**Crystals that contain silicon: densities of states near the Fermi level**

This file covers 10 crystals that contain silicon. Their densities of states near the Fermi level are results of calculations with WC in Elk 10.4.9, not measured values. Prior to these calculations, all structures had been relaxed using PBE. The mean atomic mass is determined by the formula and is therefore independent of the method used.

| crystal | structure | DOS within 0.2 eV of the Fermi level (states/eV per atom) | mean atomic mass (u) |
|---|---|---|---|
| La3InSi | Pm-3m | 1.1 | 111.9 |
| Pd3PtSi4 | P4mm | 0.2 | 78.3 |
| HfTiSi2Ge2 | C2 | 0.4 | 71.3 |
| RuSi2 | fluorite | 0.8 | 52.4 |
| NiSi | P2_13 | 0.3 | 43.4 |
| CoSi2 | fluorite | 0.4 | 38.4 |
| Ti3VSi4 | Pmmm | 0.6 | 38.4 |
| TiSi2 | Fddd | 0.4 | 34.7 |
| TiSi2 | fluorite | 1.1 | 34.7 |
| LiNiSi2 | Cmcm | 0.4 | 30.5 |

No systematic connection between the density of states near the Fermi level and the mean atomic mass is apparent in these data.